Calculated mean nearest-neighbour distance, shear modulus and minimum optical phonon frequency of crystals that contain tantalum

We collect here the mean nearest-neighbour distance, shear modulus and minimum optical phonon frequency of 12 crystals that contain tantalum. EAM calculations in LAMMPS provide every value.

<table>
<tr><th>crystal</th><th>mean nearest-neighbour distance (Å)</th><th>shear modulus (GPa)</th><th>min. optical phonon at Γ (cm⁻¹)</th></tr>
<tr><td>Ta3Pt (Pm-3n)</td><td>2.7040</td><td>51.15</td><td>68.75</td></tr>
<tr><td>TiTa2W3 (P2/m)</td><td>2.7701</td><td>98.15</td><td>76.33</td></tr>
<tr><td>TaW2Mo3 (Cmm2)</td><td>2.7337</td><td>122.02</td><td>65.50</td></tr>
<tr><td>Ti2TaMo3 (Cmmm)</td><td>2.7729</td><td>79.19</td><td>48.39</td></tr>
<tr><td>TaMo7 (P2/m)</td><td>2.7299</td><td>117.02</td><td>94.70</td></tr>
<tr><td>Ta2Ag (I4/mcm)</td><td>2.6643</td><td>56.35</td><td>55.00</td></tr>
<tr><td>TaCoCu (Imma)</td><td>2.5377</td><td>66.09</td><td>62.17</td></tr>
<tr><td>TaW6Mo (R-3m)</td><td>2.7528</td><td>140.49</td><td>114.50</td></tr>
<tr><td>TaCo3Ni3Mo (Pm)</td><td>2.5033</td><td>45.08</td><td>64.16</td></tr>
<tr><td>TiTaMo2 (Imm2)</td><td>2.7658</td><td>84.37</td><td>116.85</td></tr>
<tr><td>ZrTaCu2 (P4mm)</td><td>2.6835</td><td>40.13</td><td>31.32</td></tr>
<tr><td>TaW3 (Ama2)</td><td>2.6415</td><td>110.14</td><td>89.49</td></tr>
</table>

The table shows a tendency for the shear modulus to increase along with the minimum optical phonon frequency. Compare TiTaMo2 with TaW2Mo3: the minimum optical phonon frequency of TiTaMo2, 116.85 cm⁻¹, exceeds that of TaW2Mo3, 65.50 cm⁻¹, yet the shear modulus of TiTaMo2, 84.37 GPa, is lower than the 122.02 GPa of TaW2Mo3.

A mean shear modulus of 117.70 GPa characterizes the 4 crystals that contain tungsten, while the remaining crystals average 67.42 GPa. Of all entries, TaW6Mo shows the highest shear modulus (140.49 GPa), while ZrTaCu2 shows the lowest (40.13 GPa).